Calculated density and mean nearest-neighbour distance of crystals of space group P-62m

Using the chgnet package at the CHGNet 0.3.0 level, we obtain the density and mean nearest-neighbour distance for 9 crystals of space group P-62m. The table below summarizes them. The formula of each crystal fixes its mean atomic mass, so this column is not a computed result.

```
crystal  density (g/cm³)  mean nearest-neighbour distance (Å)  mean atomic mass (u)
ZrHf5N6            12.57                               2.2573                  89.0
HfFeGe             10.98                               2.5605                 102.3
Pd2Si               9.14                               2.4748                  80.3
TiPdGe              7.91                               2.5922                  75.6
CrNiAs              7.63                               2.4289                  61.9
ZrMoP               7.48                               2.5953                  72.7
ZrO                 6.64                               2.2069                  53.6
ScFeGe              6.02                               2.5932                  57.8
TiCoSi              5.70                               2.4280                  45.0
```

Among these crystals, ZrMoP has the largest mean nearest-neighbour distance, 2.5953 Å, and ZrO the smallest, 2.2069 Å. Knowing the mean nearest-neighbour distance of a crystal in this table tells little about its mean atomic mass.